Here we look at 14 crystals that contain boron. For each one, the table gives the bulk modulus, longitudinal speed of sound and volume per atom, calculated with PET-OMAD-S using UPET 0.3.1.

<table>
<tr><th>crystal</th><th>bulk modulus (GPa)</th><th>longitudinal speed of sound (km/s)</th><th>volume per atom (Å³)</th></tr>
<tr><td>BPSe4 (I-4)</td><td>28.32</td><td>3.4</td><td>22.16</td></tr>
<tr><td>InB4Sb5 (R3m)</td><td>68.15</td><td>4.0</td><td>20.56</td></tr>
<tr><td>Ga2BSbAs2 (P3m1)</td><td>73.51</td><td>4.9</td><td>21.04</td></tr>
<tr><td>Ga2BAs3 (P3m1)</td><td>79.95</td><td>5.2</td><td>19.55</td></tr>
<tr><td>Al2BAsP2 (I-4m2)</td><td>95.66</td><td>7.2</td><td>17.89</td></tr>
<tr><td>Ga2BP3 (P3m1)</td><td>97.52</td><td>6.6</td><td>17.07</td></tr>
<tr><td>Al2B3P4N (Cm)</td><td>99.18</td><td>7.4</td><td>15.27</td></tr>
<tr><td>AlB3As4 (P-43m)</td><td>107.93</td><td>6.6</td><td>15.89</td></tr>
<tr><td>Ti3AlB (Pm-3m)</td><td>129.90</td><td>7.9</td><td>15.20</td></tr>
<tr><td>Hf2BC (R-3m)</td><td>199.13</td><td>5.5</td><td>12.99</td></tr>
<tr><td>Al2Ga3BN6 (P3m1)</td><td>202.43</td><td>7.9</td><td>10.20</td></tr>
<tr><td>ZrV2B6 (R-3m)</td><td>236.44</td><td>9.7</td><td>8.54</td></tr>
<tr><td>V3B2C (Amm2)</td><td>244.57</td><td>8.8</td><td>9.52</td></tr>
<tr><td>MoB (I4_1/amd)</td><td>282.75</td><td>7.7</td><td>10.16</td></tr>
</table>

Of all the crystals in the table, BPSe4 has the largest volume per atom, 22.16 Å³, and ZrV2B6 has the smallest, 8.54 Å³. As a general tendency, the volume per atom is smaller where the bulk modulus is higher.

MoB and ZrV2B6 go against this. With 282.75 GPa, MoB has the higher bulk modulus (for ZrV2B6 it is 236.44 GPa), but the volume per atom of MoB, 10.16 Å³, is larger than that of ZrV2B6, 8.54 Å³. The crystals that contain arsenic, 4 in all, have a mean volume per atom of 18.59 Å³, while the other crystals have a mean of 14.17 Å³.